Calculated Debye temperature and bulk modulus of crystals of space group P1

This table covers 14 crystals of space group P1. For each crystal it gives the Debye temperature and bulk modulus. The values come from calculations with SevenNet-0 in SevenNet.

| crystal | elastic Debye temperature (K) | bulk modulus (GPa) |
|---|---|---|
| K2Li8TaNbO10 | 470.83 | 64 |
| Li2SeC2SN2 | 174.48 | 11 |
| KNaGa2O4 | 473.50 | 114 |
| Li2Al2Si3GeO12 | 670.79 | 120 |
| Al3GaIn2P2N4 | 392.89 | 99 |
| Ge3Se4O2 | 193.94 | 24 |
| Zr3HfO8 | 503.75 | 163 |
| Na8TiSiO8 | 445.48 | 51 |
| Ga2CuAgTeSe3 | 183.73 | 49 |
| Cs4GaB3Se12 | 95.61 | 10 |
| AlIn3Bi2P2 | 154.80 | 40 |
| Nb4As3P | 336.16 | 145 |
| ZrSi2GeN4O2 | 473.24 | 95 |
| Na8GeSnO6 | 310.69 | 31 |

No crystal in the table has a bulk modulus above that of Zr3HfO8, which is 163 GPa. No crystal has one below that of Cs4GaB3Se12, which is 10 GPa. Crystals with a higher Debye temperature mostly have a higher bulk modulus as well. Not every pair follows the trend. For ZrSi2GeN4O2, the Debye temperature is 473.24 K and the bulk modulus is 95 GPa. For Nb4As3P, they are 336.16 K and 145 GPa. So ZrSi2GeN4O2 has the higher Debye temperature but the lower bulk modulus. 4 crystals in the table contain selenium. Their mean bulk modulus is 24 GPa. The mean for the others is 92 GPa.